### Crystals of space group Pm-3m: minimum direct gap and mean nearest-neighbour distance

Using Quantum ESPRESSO with PBE, we calculated the minimum direct gap and mean nearest-neighbour distance for 8 crystals of space group Pm-3m. The table shows what came out. We list the mean atomic mass for reference. It is worked out from the formula, not from the calculations.

| crystal | mean atomic mass (u) | minimum direct gap (eV) | mean nearest-neighbour distance (Å) |
|---|---|---|---|
| Na3SI | 45.59 | 2.48 | 2.8867 |
| Ca3PbF8 | 39.95 | 5.67 | 2.4242 |
| Ba3SrO4 | 70.45 | 2.19 | 2.7524 |
| Mg3ZnO4 | 25.29 | 3.20 | 2.1380 |
| Mg3TeC | 42.51 | 0.82 | 2.4353 |
| Sr3PN | 61.57 | 0.55 | 2.7454 |
| Ba3GeS4 | 76.61 | 1.39 | 3.1277 |
| Ba3CdF8 | 56.37 | 4.64 | 2.5349 |

Ba3GeS4 has the largest mean nearest-neighbour distance here, 3.1277 Å, while Mg3ZnO4 has the smallest mean nearest-neighbour distance, 2.1380 Å. Crystals with a larger mean nearest-neighbour distance mostly have a higher mean atomic mass as well. The tendency does not hold everywhere. Compare Na3SI and Sr3PN: the mean nearest-neighbour distance is 2.8867 Å for Na3SI and 2.7454 Å for Sr3PN, while the mean atomic mass is 45.59 u for Na3SI and 61.57 u for Sr3PN, so the mean atomic mass of Na3SI is lower.